Here we compare 6 crystals that contain nitrogen in terms of their density and mean nearest-neighbour distance. The values were computed with PBE, using CP2K 2026.2. The mean atomic mass is not a result of the calculations. It follows directly from the chemical formula.

```
crystal,structure,density (g/cm³),mean nearest-neighbour distance (Å),mean atomic mass (u)
ZrHf3C2N2,Pm,11.6,2.2783,85
Nb2CN,Imm2,7.7,2.2415,53
Zr5C2N3,C2/m,7.0,2.2955,52
ZrVSiN,R3m,5.6,2.2391,46
YAlInN3,P2_1,5.2,2.0164,45
YGaN2,P3m1,5.1,2.0486,47
```

Of the crystals in the table, ZrHf3C2N2 has the highest density, at 11.6 g/cm³, and YGaN2 the lowest, at 5.1 g/cm³. There is a general tendency for the mean atomic mass to be higher where the density is higher.

One exception is ZrVSiN: its density of 5.6 g/cm³ is higher than that of YGaN2 (5.1 g/cm³), but its mean atomic mass, 46 u, is lower than the 47 u of YGaN2. The volume per atom explains the result. It is 15.24 Å³ for YGaN2 and 13.65 Å³ for ZrVSiN, and this difference more than makes up for the heavier atoms of YGaN2, so YGaN2 has the lower density. If we separate out the 3 crystals that contain carbon, their mean density comes to 8.8 g/cm³, while the rest average 5.3 g/cm³.